# Values of band gaps in crystals with the zinc-blende structure

The table covers 13 crystals with the zinc-blende structure. Their band gaps were obtained from calculations with WC in Elk. All calculations start from structures previously relaxed with PBE. The mean atomic mass is not a result of the calculations. It follows from the formula. Band gaps from WC typically fall below experimental values.

| crystal | mean atomic mass (u) | band gap (eV) |
|---|---|---|
| InBi | 161.90 | 0.0 |
| GePb | 139.91 | 0.0 |
| HfGe | 125.56 | 0.2 |
| InSb | 118.29 | 0.0 |
| CdSe | 95.69 | 0.3 |
| GaAs | 72.32 | 0.0 |
| BSb | 66.28 | 0.7 |
| InN | 64.41 | 0.0 |
| AlAs | 50.95 | 1.4 |
| SiGe | 50.36 | 0.5 |
| GaN | 41.87 | 1.5 |
| LiCl | 21.20 | 5.8 |
| AlN | 20.49 | 3.2 |

In the series AlN 3.2 eV, GaN 1.5 eV, InN 0.0 eV, one element moves down its group, and the band gap falls at each step. A larger band gap mostly goes with a lower mean atomic mass. HfGe and GaAs do not follow this: HfGe has the larger band gap (0.2 eV against 0.0 eV), but its mean atomic mass is higher (125.56 u against 72.32 u). CdSe and InN also depart from the trend. The band gap of CdSe is larger, 0.3 eV compared with 0.0 eV, but its mean atomic mass of 95.69 u is higher than the 64.41 u of InN.